The table lists the mean nearest-neighbour distance and reflectance at 589 nm of 14 crystals of three elements, calculated with PBEsol in VASP.

| crystal | mean nearest-neighbour distance (Å) | reflectance at 589 nm (%) |
|---|---|---|
| NbCo2Ag (Pm-3m) | 2.5329 | 63.8 |
| Al7InAs8 (P-3m1) | 2.6172 | 59.5 |
| Al7InP8 (P-3m1) | 2.5096 | 55.0 |
| Ti3NbAl12 (Im-3m) | 2.7829 | 49.0 |
| CdGeP2 (I-42d) | 2.3871 | 43.9 |
| AlAgTe2 (Amm2) | 2.6435 | 31.7 |
| LuYN2 (P-3m1) | 2.3883 | 29.2 |
| AlAgSe2 (Amm2) | 2.4371 | 26.4 |
| CaTiO3 (cubic perovskite) | 2.0814 | 22.9 |
| GdGaO3 (cubic perovskite) | 2.0614 | 21.6 |
| Ba3PdO4 (I4/mmm) | 2.2824 | 21.1 |
| Mg3BN3 (P4/mmm) | 1.7555 | 16.1 |
| Li3NbO4 (I-43m) | 1.9738 | 14.6 |
| Be4SO3 (Imma) | 1.6962 | 11.7 |

Across the table, reflectance at 589 nm and mean nearest-neighbour distance tend to increase together: crystals with a higher reflectance at 589 nm mostly have a larger mean nearest-neighbour distance. NbCo2Ag and Ti3NbAl12 run counter to this trend. The reflectance at 589 nm is 63.8 % for NbCo2Ag and 49.0 % for Ti3NbAl12, whereas the mean nearest-neighbour distance is 2.5329 Å and 2.7829 Å, so that the mean nearest-neighbour distance of NbCo2Ag is smaller despite its higher reflectance at 589 nm. A similar departure occurs for Al7InP8 and AlAgTe2. Although Al7InP8 has the higher reflectance at 589 nm (55.0 %, compared with 31.7 % for AlAgTe2), the mean nearest-neighbour distance of Al7InP8 is smaller, at 2.5096 Å against 2.6435 Å. Averaged over the 5 crystals that contain oxygen, the reflectance at 589 nm is 18.4 %. For the remaining crystals, the mean is 41.6 %.